### Density, formation energy and volume per atom across crystals that contain scandium

The table lists density, formation energy and volume per atom for 12 crystals that contain scandium, calculated at the PET-MAD-S 1.6 level with UPET 0.3.1. The column of mean atomic mass follows directly from each formula.

```
crystal      structure  density (g/cm³)  formation energy (eV/atom)  mean atomic mass (u)  volume per atom (Å³)
ScIrAs           P-62m            10.54                       −1.09                104.03                16.392
ScGa2BN4            Pm             4.99                       −0.89                 31.41                10.451
Y2Sc4AlGaN8         P1             5.02                       −1.72                 35.40                11.716
YSc2InN4            Cm             5.82                       −1.56                 43.71                12.480
Sc4Al2InN7        I4mm             4.94                       −1.57                 31.90                10.728
ScGaInN3          I4mm             6.71                       −0.72                 45.25                11.194
ScAlN2           P-6m2             3.55                       −1.67                 24.99                11.704
YSc3InN5           R3m             5.57                       −1.70                 40.86                12.176
ScAgGe           P-62m             6.81                       −0.61                 75.15                18.338
YSc6Ga3N10          Pm             5.23                       −1.52                 35.39                11.231
ScHfN2            R-3m             9.08                       −2.14                 62.87                11.496
ScHfRu2         P4/mmm            10.57                       −0.78                106.40                16.709
```

A larger volume per atom tends to go with a higher mean atomic mass. Counter to this, the mean atomic mass of Y2Sc4AlGaN8 (35.40 u) is lower than that of ScGaInN3 (45.25 u), although Y2Sc4AlGaN8 has the larger volume per atom (11.716 Å³ against 11.194 Å³). The volume per atom is largest for ScAgGe, at 18.338 Å³, and smallest for ScGa2BN4, at 10.451 Å³. Similar volume per atom (11.704 Å³ for ScAlN2, 11.496 Å³ for ScHfN2) does not imply similar mean atomic mass here: 24.99 u against 62.87 u.